Collected here are the Drude plasma energy and volume per atom of 10 crystals of three elements. None of the values is taken from experiment, since each was obtained in an SG4 calculation with VASP 6.6.1.

```
crystal           Drude plasma energy (eV)  volume per atom (Å³)
NbRuGe (P-6m2)                         5.5                15.075
TaCo2Cu (P4/mmm)                       2.8                11.969
V2GeC (R3m)                            4.3                11.492
NbRhIr2 (P4/mmm)                       5.6                14.466
TaAl2Cu (P4/mmm)                       5.1                14.601
ScHfN2 (R-3m)                          6.8                11.225
TaRuGe (P-6m2)                         5.7                15.072
NbCo2Rh (P4/mmm)                       4.8                12.482
ScTiN2 (R-3m)                          5.8                10.098
TaCuIr2 (P4/mmm)                       3.5                14.202
```

Within the table, ScHfN2 has the highest Drude plasma energy, at 6.8 eV, while TaCo2Cu has the lowest, at 2.8 eV. The values of Drude plasma energy give no useful indication of the volume per atom within this set of crystals.